**Calculated band gap, ionisation energy and electron affinity for a set of films that contain oxygen**

The table lists the band gap, ionisation energy and electron affinity of 14 films that contain oxygen, calculated at the RPBE level with VASP. The geometries used here were obtained from an earlier relaxation with PBEsol.

| crystal | crystal structure | film | band gap (eV) | ionisation energy (eV) | electron affinity (eV) |
|---|---|---|---|---|---|
| HfO2(010) | P2_1/c | 5.2 Å | 1.8 | 3.69 | 1.9 |
| MgO(10-10) | P6_3/mmc | 12.1 Å | 3.1 | 5.06 | 1.9 |
| ZrO2(110) | I4_1/amd | 7.1 Å | 3.3 | 5.73 | 2.4 |
| Hf3W2O10(001) | – | 8 Å, W at the surface | 0.3 | 3.66 | 3.3 |
| LiNbO3(11-20) | R3c | 10.3 Å | 3.1 | 6.79 | 3.7 |
| TaAlO4(010) | C2/c | 15.0 Å | 3.1 | 6.81 | 3.7 |
| YTaO4(010) | P2_1/c | 7.4 Å | 3.6 | 7.29 | 3.7 |
| Cu2O(111) | Pn-3m | 9.8 Å | 0.6 | 4.58 | 4.0 |
| SiO2(0001) | P3_221 | 10.9 Å | 3.9 | 8.25 | 4.3 |
| Ta2O5(010) | Cmmm | 13.0 Å | 1.0 | 5.43 | 4.4 |
| TiO2(100) | P4_2/mnm | 4.6 Å | 3.3 | 7.84 | 4.6 |
| TiGe2O6(001) | C2 | 5.8 Å | 2.5 | 7.10 | 4.6 |
| GaInO3(001) | C2/m | 11.8 Å | 0.7 | 6.33 | 5.6 |
| SnO2(001) | Pa-3 | 7.7 Å | 0.8 | 7.05 | 6.2 |

Crystals with a larger band gap tend to have a higher ionisation energy. One departure from the trend concerns MgO(10-10) and SnO2(001): the band gap of MgO(10-10) is larger (3.1 eV versus 0.8 eV), yet its ionisation energy (5.06 eV) is lower than that of SnO2(001) (7.05 eV). Among the crystals considered, SiO2(0001) has the largest band gap (3.9 eV), while Hf3W2O10(001) has the smallest (0.3 eV).